### Table of lattice parameter a and density for crystals of space group P-6

Here are 11 crystals of space group P-6 with their lattice parameter a and density. The values come from PW91 calculations run in SIESTA 5.4.2.

<table>
<tr><th>crystal</th><th>a (Å)</th><th>density (g/cm³)</th></tr>
<tr><td>Ti3Pt3Si2Ge</td><td>6.5345</td><td>10.22</td></tr>
<tr><td>TaVN2</td><td>5.0962</td><td>10.30</td></tr>
<tr><td>TiTaN2</td><td>5.1715</td><td>9.64</td></tr>
<tr><td>Sr6AlInN6</td><td>7.7749</td><td>4.40</td></tr>
<tr><td>Ba2CuTe3</td><td>8.0651</td><td>4.07</td></tr>
<tr><td>TiMoN2</td><td>5.1221</td><td>6.70</td></tr>
<tr><td>Sr6AlGaN6</td><td>7.6382</td><td>4.28</td></tr>
<tr><td>BaSrH3NO6</td><td>6.8540</td><td>3.74</td></tr>
<tr><td>Ti3Ir3Si2Ge</td><td>6.4135</td><td>10.41</td></tr>
<tr><td>Ti3Co3Si2Ge</td><td>6.1164</td><td>6.21</td></tr>
<tr><td>TaCrN2</td><td>5.0788</td><td>10.43</td></tr>
</table>

There is a rough inverse trend. A larger lattice parameter a usually comes with a lower density. This does not hold for Ti3Ir3Si2Ge and TiMoN2, though: the lattice parameter a of Ti3Ir3Si2Ge is larger (6.4135 Å compared with 5.1221 Å), yet its density is higher than that of TiMoN2 (10.41 g/cm³ compared with 6.70 g/cm³).

The lattice parameter a runs from 5.0788 Å for TaCrN2 up to 8.0651 Å for Ba2CuTe3. 3 of the crystals contain tantalum. Their lattice parameter a averages 5.1155 Å, while the others come to 6.8148 Å.